Table of density and volume per atom for crystals of space group P4mm

For 9 crystals of space group P4mm, the density and volume per atom were calculated with PET-OMat-S in UPET 0.3.1 and are given in the table. Unlike the other columns, the mean atomic mass needs no calculation beyond the formula.

```
crystal     density (g/cm³)  volume per atom (Å³)  mean atomic mass (u)
Ba2SrTi3O9             5.48                 13.14                 43.32
ScVMnCo                6.43                 13.54                 52.44
LaMoN3                 6.60                 13.94                 55.38
AlInCoCu               7.65                 14.35                 66.07
FeCoNi3Pd3             9.93                 12.75                 76.26
FeCu2WSb2             10.24                 16.49                101.72
Al3Ni2Au3             10.96                 14.94                 98.66
TaNbCo3Ru3            11.58                 13.51                 94.23
Ta3Cr3W2N4            13.55                 11.46                 93.55
```

On the whole, sorting by density also sorts by mean atomic mass, with some departures. The tendency fails for Ta3Cr3W2N4 and FeCu2WSb2. Although Ta3Cr3W2N4 has the higher density (13.55 g/cm³ against 10.24 g/cm³), its mean atomic mass is lower (93.55 u against 101.72 u). The volume per atom of FeCu2WSb2 is 16.49 Å³, that of Ta3Cr3W2N4 only 11.46 Å³. This outweighs the heavier atoms of FeCu2WSb2, which is therefore the less dense crystal.